In the table, 12 films with (001) faces are given with their work function, surface energy, mean nearest-neighbour distance and density of states near the Fermi level, which were obtained from PBEsol calculations in Quantum ESPRESSO.

| crystal | crystal structure | film | work function (eV) | surface energy (J/m²) | mean nearest-neighbour distance (Å) | DOS within 0.2 eV of the Fermi level (states/eV per atom) |
|---|---|---|---|---|---|---|
| SrRuO3(001) | Pnma | 8.3 Å | 4.5 | 1.3 | 2.026 | 0.858 |
| Ti2N(001) | I4_1/amd | 11.0 Å | 3.6 | 2.2 | 2.037 | 0.605 |
| TiN(001) | rock salt | 12.6 Å | 3.0 | 1.5 | 2.056 | 0.350 |
| TaC(001) | rock salt | 6.7 Å | 3.6 | 1.8 | 2.150 | 0.331 |
| Zr2HfN3(001) | I4/mmm | 20.4 Å | 2.2 | 1.7 | 2.232 | 0.331 |
| Co2Cu3(001) | Immm | 6.1 Å | 4.9 | 2.0 | 2.419 | 0.862 |
| Al6Ni5Pd(001) | C2/m | 18.4 Å | 4.8 | 1.8 | 2.468 | 0.446 |
| Al2Cu(001) | P2/m | 13.2 Å | 4.2 | 1.1 | 2.593 | 0.358 |
| CuAuSn2(001) | Pnnm | 4.3 Å | 4.5 | 0.9 | 2.637 | 0.559 |
| Pd(001) | fcc | 15.5 Å | 5.2 | 1.9 | 2.734 | 2.192 |
| CaZnAg(001) | C2/m | 21.1 Å | 3.0 | 0.7 | 2.763 | 0.542 |
| LaBi(001) | rock salt | 19.7 Å | 3.9 | 0.5 | 3.246 | 0.129 |

In general, the work function is larger where the density of states near the Fermi level is higher. This does not hold for every pair. CaZnAg(001) has a higher density of states near the Fermi level than LaBi(001) (0.542 states/eV per atom against 0.129 states/eV per atom), but a smaller work function (3.0 eV against 3.9 eV). Of all crystals in the table, LaBi(001) has the lowest density of states near the Fermi level (0.129 states/eV per atom) and Pd(001) the highest (2.192 states/eV per atom).